# The lattice parameter a, Fermi velocity and density of states near the Fermi level of crystals with the zinc-blende structure

For 8 crystals with the zinc-blende structure, the lattice parameter a, Fermi velocity and density of states near the Fermi level were calculated with r2SCAN using GPAW 26.7.0, and the results are collected in the table below.

```
crystal  a (Å)  mean Fermi velocity (×10⁵ m/s)  DOS within 0.2 eV of the Fermi level (states/eV per atom)
NbGe      5.82                            3.31                                                      0.967
CuF       4.80                            0.86                                                      1.361
NiSb      5.65                            7.20                                                      0.793
CoN       4.22                            4.95                                                      0.723
TaN       4.73                            4.10                                                      0.623
TaC       4.81                            7.55                                                      0.322
NbN       4.74                            3.85                                                      0.674
VN        4.42                            2.48                                                      1.051
```

On the whole, the Fermi velocity is lower where the density of states near the Fermi level is higher. NiSb departs from this tendency: its density of states near the Fermi level is higher than that of TaN (0.793 states/eV per atom against 0.623 states/eV per atom), yet its Fermi velocity is higher (7.20 ×10⁵ m/s against 4.10 ×10⁵ m/s).